For 13 crystals of space group P-6m2, the Fermi velocity and density of states near the Fermi level were calculated with PBE in CP2K 2026.2 and collected in the table below. Before these calculations, all structures were relaxed with PBEsol. Unlike the other columns, the mean atomic mass came directly from the formula of each crystal.

```json
[
  {"crystal": "LaGaCd", "mean atomic mass (u)": 107, "mean Fermi velocity (×10⁵ m/s)": 3.90, "DOS within 0.2 eV of the Fermi level (states/eV per atom)": 0.783},
  {"crystal": "Co2NiIr", "mean atomic mass (u)": 92, "mean Fermi velocity (×10⁵ m/s)": 2.88, "DOS within 0.2 eV of the Fermi level (states/eV per atom)": 1.156},
  {"crystal": "TaMoN2", "mean atomic mass (u)": 76, "mean Fermi velocity (×10⁵ m/s)": 3.52, "DOS within 0.2 eV of the Fermi level (states/eV per atom)": 0.529},
  {"crystal": "NbWC2", "mean atomic mass (u)": 75, "mean Fermi velocity (×10⁵ m/s)": 3.73, "DOS within 0.2 eV of the Fermi level (states/eV per atom)": 0.501},
  {"crystal": "Mo2AsP", "mean atomic mass (u)": 74, "mean Fermi velocity (×10⁵ m/s)": 5.85, "DOS within 0.2 eV of the Fermi level (states/eV per atom)": 0.419},
  {"crystal": "TaVC2", "mean atomic mass (u)": 64, "mean Fermi velocity (×10⁵ m/s)": 2.76, "DOS within 0.2 eV of the Fermi level (states/eV per atom)": 0.955},
  {"crystal": "NiCu3", "mean atomic mass (u)": 62, "mean Fermi velocity (×10⁵ m/s)": 5.49, "DOS within 0.2 eV of the Fermi level (states/eV per atom)": 0.506},
  {"crystal": "Al2CuAg", "mean atomic mass (u)": 56, "mean Fermi velocity (×10⁵ m/s)": 8.65, "DOS within 0.2 eV of the Fermi level (states/eV per atom)": 0.251},
  {"crystal": "NbMoN2", "mean atomic mass (u)": 54, "mean Fermi velocity (×10⁵ m/s)": 4.06, "DOS within 0.2 eV of the Fermi level (states/eV per atom)": 0.434},
  {"crystal": "Al3Ru", "mean atomic mass (u)": 46, "mean Fermi velocity (×10⁵ m/s)": 5.35, "DOS within 0.2 eV of the Fermi level (states/eV per atom)": 0.593},
  {"crystal": "CrMoN2", "mean atomic mass (u)": 44, "mean Fermi velocity (×10⁵ m/s)": 2.63, "DOS within 0.2 eV of the Fermi level (states/eV per atom)": 0.608},
  {"crystal": "VMoN2", "mean atomic mass (u)": 44, "mean Fermi velocity (×10⁵ m/s)": 3.74, "DOS within 0.2 eV of the Fermi level (states/eV per atom)": 0.393},
  {"crystal": "Al3Ni", "mean atomic mass (u)": 35, "mean Fermi velocity (×10⁵ m/s)": 5.92, "DOS within 0.2 eV of the Fermi level (states/eV per atom)": 0.408}
]
```

In most pairs of crystals, the one with the higher density of states near the Fermi level had the lower Fermi velocity. Not every pair followed it. NiCu3 had a higher density of states near the Fermi level than VMoN2 (0.506 states/eV per atom against 0.393 states/eV per atom), but a Fermi velocity of 5.49 ×10⁵ m/s, which was higher than the 3.74 ×10⁵ m/s of VMoN2. Of the crystals in the table, 3 contain aluminium. Their mean Fermi velocity was 6.64 ×10⁵ m/s, against 3.86 ×10⁵ m/s for the others. Along VMoN2 3.74 ×10⁵ m/s, NbMoN2 4.06 ×10⁵ m/s, TaMoN2 3.52 ×10⁵ m/s, one element moved down its group while the others stayed the same, and the Fermi velocity did not move steadily either way. Of all entries, Al2CuAg had the highest Fermi velocity, at 8.65 ×10⁵ m/s, and CrMoN2 the lowest, at 2.63 ×10⁵ m/s.